We used VASP with r2SCAN+rVV10 to calculate the maximum atomic spin moment and degree of spin polarisation near the Fermi level of 6 crystals that contain nickel. The table shows what came out. Before these calculations, the crystal structures had been relaxed with PBEsol. Unlike the other columns, the mean atomic mass is taken from the formula and not from the calculations.

| crystal | structure | max. spin moment of an atom (μB) | mean atomic mass (u) | degree of spin polarisation (%) |
|---|---|---|---|---|
| FeNi2O3 | P-3m1 | 3.73 | 37 | 100.00 |
| MnFe2NiGe2 | P3m1 | 3.26 | 62 | 23.59 |
| Co5Ni4Ag | P3m1 | 1.96 | 64 | 70.16 |
| MnFeNi5Pd | P4/mmm | 3.64 | 64 | 41.19 |
| Al4CoNiPt2 | I4mm | 1.11 | 77 | 5.92 |
| MnFe2Ni5Pt2 | P4mm | 3.65 | 85 | 62.87 |

Of all the crystals in the table, FeNi2O3 has the largest maximum atomic spin moment (3.73 μB) and Al4CoNiPt2 the smallest (1.11 μB). In general, the degree of spin polarisation near the Fermi level and the maximum atomic spin moment go up together, although not in every case. Co5Ni4Ag and MnFeNi5Pd depart from this pattern. The degree of spin polarisation near the Fermi level is higher for Co5Ni4Ag (70.16 %) than for MnFeNi5Pd (41.19 %), yet the maximum atomic spin moment of Co5Ni4Ag, at 1.96 μB, is smaller than the 3.64 μB found for MnFeNi5Pd. The 3 crystals that contain manganese have a mean maximum atomic spin moment of 3.52 μB, compared with 2.27 μB for the others.